### Calculated values of outward shift of the neighbours, maximum gap near the Fermi level and maximum shift of a host atom across point defects in crystals that contain tungsten

The table below lists the calculated outward shift of the neighbours, maximum gap near the Fermi level and maximum shift of a host atom of 13 point defects in crystals that contain tungsten. All values were obtained with rev-vdW-DF2 in VASP.

| crystal | crystal structure | defect | mean outward shift of neighbours (Å) | max. gap near the Fermi level (eV) | max. shift of a host atom (Å) |
|---|---|---|---|---|---|
| W4Te7Se | Pm | Se-on-Te antisite (site 4 of 7), cell of 24 atoms | 0.0 | 0.77 | 0.06 |
| WMo3Te8 | P-6m2 | W-on-Mo antisite (site 1 of 2), cell of 36 atoms | 0.0 | 0.72 | 0.00 |
| WMo3Te6Se2 | Pm | Se-on-Te antisite (site 1 of 6), cell of 24 atoms | -0.1 | 0.72 | 0.05 |
| WMoSe4 | Pmmn | W vacancy, cell of 23 atoms | -0.1 | 0.22 | 0.07 |
| WMoTe3Se | P3m1 | W-on-Mo antisite, cell of 24 atoms | 0.0 | 0.65 | 0.01 |
| WTeSe | P-3m1 | Se vacancy, cell of 23 atoms | -0.1 | 0.41 | 0.14 |
| WMoSe3S | P3m1 | S-on-Se antisite (site 3 of 3), cell of 24 atoms | 0.0 | 0.71 | 0.02 |
| WMoTe4 | Pmma | Te vacancy (next to 2 Mo and 1 W), cell of 23 atoms | -0.1 | 0.24 | 0.15 |
| W2TeSe3 | P3m1 | Se vacancy (site 3 of 6), cell of 35 atoms | -0.1 | 0.21 | 0.08 |
| WSeS | Pm | S vacancy (site 2 of 4), cell of 23 atoms | -0.1 | 0.67 | 0.09 |
| W2Te2SeS | P3m1 | Se-on-S antisite, cell of 24 atoms | 0.0 | 0.48 | 0.03 |
| WMoSe2S2 | P-6m2 | W-on-Se antisite, cell of 24 atoms | -0.1 | 0.36 | 0.07 |
| WMoS4 | P-6m2 | W-on-S antisite (next to 3 Mo), cell of 24 atoms | -0.1 | 0.26 | 0.09 |

Among these crystals, the Te vacancy in WMoTe4 has the largest maximum shift of a host atom at 0.15 Å, while the W-on-Mo antisite in WMo3Te8 has the smallest at 0.00 Å. The maximum shift of a host atom and the outward shift of the neighbours largely run against each other, so a larger maximum shift of a host atom mostly comes with a smaller outward shift of the neighbours. Compare the Se-on-Te antisite in W4Te7Se with the Se-on-Te antisite in WMo3Te6Se2. The maximum shift of a host atom is larger for the Se-on-Te antisite in W4Te7Se (0.06 Å against 0.05 Å), but the outward shift of the neighbours of the Se-on-Te antisite in W4Te7Se is larger (0.0 Å against -0.1 Å).